**Point defects in crystals that contain silicon compared by gap between filled and empty levels and maximum atomic spin moment**

The table lists 8 point defects in crystals that contain silicon with their gap between filled and empty levels and maximum atomic spin moment. All values come from HSE06 calculations run in VASP. One point on the geometry. The structures come from an earlier relaxation with PBEsol.

```
crystal,crystal structure,defect,gap between filled and empty levels (eV),max. spin moment of an atom (μB)
TiSiC2,P3m1,"P-doped, cell of 48 atoms",0.04,0.24
Mg2SiGeN4,P2_1,"Al-doped, cell of 32 atoms",0.00,0.28
SiO2,P4_12_12,"Cu interstitial, cell of 25 atoms",0.74,0.31
TiSiGe2N4O2,P1,25% C,2.37,0.39
LaLuSi2O7,C2,25% Al,0.41,0.54
Zn4SiSnO8,I-4,"Zn vacancy, cell of 27 atoms",0.42,0.66
LiInSi2O6,C2/c,"Ga-doped, cell of 40 atoms",0.94,0.68
La2Ti2SiO9,C2/m,"La vacancy (7-fold site), cell of 27 atoms",0.00,0.69
```

For these crystals, the maximum atomic spin moment and the gap between filled and empty levels show no clear link. The La vacancy in La2Ti2SiO9 has the largest maximum atomic spin moment here, 0.69 μB. P-doped TiSiC2 has the smallest, 0.24 μB.